# Films that contain copper: work function and density of states near the Fermi level

The table holds 15 films that contain copper with their work function and density of states near the Fermi level, all calculated with r2SCAN using the unnamed code. Before these runs, the structures were relaxed with PBE.

| crystal | crystal structure | film | work function (eV) | DOS within 0.2 eV of the Fermi level (states/eV per atom) |
|---|---|---|---|---|
| LiZrNbCu(010) | Pmm2 | 6.5 Å | 3.94 | 0.93 |
| Cu3Se2(100) | P-42_1m | 6.4 Å | 5.54 | 0.77 |
| Al4CuIr(11-20) | R-3m | 4.1 Å | 4.53 | 0.63 |
| CuPt(11-20) | R-3m | 6.8 Å | 4.60 | 0.61 |
| CuAuSn2(010) | Imm2 | 5.3 Å | 4.47 | 0.58 |
| SrCu4As2(10-10) | R-3m | 4.9 Å | 4.02 | 0.57 |
| Cu5Ag2Pt7(11-20) | – | 10 Å, Ag at the surface | 4.60 | 0.53 |
| Cu2Au2SiSn3(010) | – | 11 Å, Si at the surface | 4.80 | 0.46 |
| In4CuAg(100) | I422 | 13.8 Å | 4.07 | 0.42 |
| ZnCuS2(11-20) | P3m1 | 3.8 Å | 5.94 | 0.35 |
| Mg2Cu3Au(001) | – | 13 Å, Mg at the surface | 3.67 | 0.34 |
| NaCu4Sb2(11-20) | R-3m | 6.4 Å | 3.97 | 0.34 |
| Zn2Cu5(11-20) | R-3m | 5.3 Å | 4.33 | 0.30 |
| Ca3Cu2Cl2O4(101) | I4/mmm | 11.4 Å | 5.15 | 0.18 |
| In3Cu5O4(100) | P2 | 9.0 Å | 3.74 | 0.06 |

Sorting by the work function does not bring the density of states near the Fermi level into any recognisable order. LiZrNbCu(010) has the highest density of states near the Fermi level in the table (0.93 states/eV per atom), and In3Cu5O4(100) has the lowest density of states near the Fermi level (0.06 states/eV per atom).